# Defect formation energy and density of states near the Fermi level of point defects in crystals that contain germanium

The table holds calculated defect formation energy and density of states near the Fermi level for 11 point defects in crystals that contain germanium. The method was PBE, and the program was VASP.

```
crystal,crystal structure,defect,defect formation energy (eV),DOS within 0.4 eV of the Fermi level (states/eV per atom)
W3Si4Ge2,Fmm2,"W vacancy (next to 2 Ge and 8 Si), cell of 26 atoms",2.73,0.197
GeSn,P2_1/m,"Ge vacancy (next to 4 Sn), cell of 23 atoms",1.26,0.260
ZrTiSi2Ge2,F222,"Zr-on-Ge antisite, cell of 36 atoms",0.88,0.432
Si6GeC5,Cm,"Cu interstitial, cell of 25 atoms",3.47,0.123
Ge2Sn,P3m1,"Ge vacancy (site 7 of 8), cell of 35 atoms",2.21,0.237
Ti2SiGe,C2/m,"Ti-on-Ge antisite, cell of 32 atoms",0.35,0.707
Si2GeC,P3m1,"Ge-on-Si antisite (3-fold site), cell of 36 atoms",0.10,0.172
Si7Ge,R3,"Ge interstitial, cell of 33 atoms",1.42,0.228
TiReGe,P-62m,"Ge vacancy (6-fold site), cell of 26 atoms",2.82,0.599
Pd6Si2Ge,P3,"Si vacancy (site 1 of 2), cell of 26 atoms",2.62,0.358
Si2Ge3Sn,P3m1,"Sn vacancy, cell of 23 atoms",1.68,0.256
```

Compare the defect formation energy with the density of states near the Fermi level. No clear pattern appears. Of all the crystals, the Cu interstitial in Si6GeC5 has the highest defect formation energy. It is 3.47 eV. At the other end stands the Ge-on-Si antisite in Si2GeC, with 0.10 eV.

The energies below are for neutral defects, with atoms exchanged with the pure elements.